The volume per atom and minimum direct gap of 10 crystals that contain hafnium were computed with VASP, using PBEsol, and are shown in the following table. Unlike the other columns, the mean atomic mass is taken from the formula, not from the calculations.

```json
[
  {"crystal": "HfSi3O8", "structure": "P3m1", "volume per atom (Å³)": 19.798, "mean atomic mass (u)": 32.6, "minimum direct gap (eV)": 4.596},
  {"crystal": "HfTi3O8", "structure": "Cmmm", "volume per atom (Å³)": 10.843, "mean atomic mass (u)": 37.5, "minimum direct gap (eV)": 2.071},
  {"crystal": "HfSi3C4", "structure": "P-4m2", "volume per atom (Å³)": 11.603, "mean atomic mass (u)": 38.8, "minimum direct gap (eV)": 0.833},
  {"crystal": "BaSrHfTiO6", "structure": "P4/nmm", "volume per atom (Å³)": 13.195, "mean atomic mass (u)": 54.7, "minimum direct gap (eV)": 1.794},
  {"crystal": "ZrHfO4", "structure": "Cmmm", "volume per atom (Å³)": 12.535, "mean atomic mass (u)": 55.6, "minimum direct gap (eV)": 3.614},
  {"crystal": "Hf3SiO8", "structure": "R-3", "volume per atom (Å³)": 10.192, "mean atomic mass (u)": 57.6, "minimum direct gap (eV)": 4.125},
  {"crystal": "BaCaHf2O6", "structure": "Imm2", "volume per atom (Å³)": 13.529, "mean atomic mass (u)": 63.0, "minimum direct gap (eV)": 4.058},
  {"crystal": "SrHfSnPbO6", "structure": "P4/mmm", "volume per atom (Å³)": 13.640, "mean atomic mass (u)": 68.8, "minimum direct gap (eV)": 2.449},
  {"crystal": "Ba2Hf2N3F3", "structure": "P-4m2", "volume per atom (Å³)": 15.227, "mean atomic mass (u)": 73.1, "minimum direct gap (eV)": 2.095},
  {"crystal": "HfSnPb2O6", "structure": "Fm-3m", "volume per atom (Å³)": 13.675, "mean atomic mass (u)": 80.8, "minimum direct gap (eV)": 2.538}
]
```

In this table, the minimum direct gap and the volume per atom show no clear relation. Although HfTi3O8 and Ba2Hf2N3F3 agree closely in minimum direct gap (2.071 eV, 2.095 eV), they differ clearly in volume per atom (10.843 Å³, 15.227 Å³).